The table below lists the density of states near the Fermi level and maximum shift of a host atom of 12 silicon vacancies, all calculated with PBE in VASP.

```
crystal     crystal structure                                                                                defect  DOS within 0.4 eV of the Fermi level (states/eV per atom)  max. shift of a host atom (Å)
LaMnSi                 P4/nmm                                                          Si vacancy, cell of 23 atoms                                                      0.939                          0.088
Nb5Si3               P6_3/mcm                                                          Si vacancy, cell of 31 atoms                                                      0.740                          0.270
Ti3TaSi4                 Pmmm                                            Si vacancy (site 1 of 2), cell of 31 atoms                                                      0.682                          0.137
Ti3IrSi4               Pmc2_1                                            Si vacancy (site 1 of 4), cell of 31 atoms                                                      0.595                          0.192
ZrTi3Si3Ge                 Pm                                            Si vacancy (site 2 of 3), cell of 31 atoms                                                      0.563                          0.142
FeNiSi4                  R-3m                                            Si vacancy (4-fold site), cell of 23 atoms                                                      0.511                          0.137
Ni2Si            antifluorite                                                          Si vacancy, cell of 23 atoms                                                      0.442                          0.063
WSiGe                      Pm                             Si vacancy (next to 4 Ge, 1 Si and 5 W), cell of 23 atoms                                                      0.371                          0.200
Pd6Si2Ge                  P-6                                            Si vacancy (site 2 of 2), cell of 26 atoms                                                      0.356                          0.201
TaSiC2                   P3m1  Si vacancy (site 2 of 2), +1.5% biaxial strain in the (0001) plane, cell of 31 atoms                                                      0.294                          0.459
PtSi                     Pnma                                                          Si vacancy, cell of 31 atoms                                                      0.245                          0.160
NiPt3Si4                 I4mm                                  Si vacancy (next to 1 Ni and 5 Pt), cell of 31 atoms                                                      0.204                          0.120
```

The density of states near the Fermi level spans from 0.204 states/eV per atom for the Si vacancy in NiPt3Si4 up to 0.939 states/eV per atom for the Si vacancy in LaMnSi. There is no clear link between the density of states near the Fermi level and the maximum shift of a host atom in these results.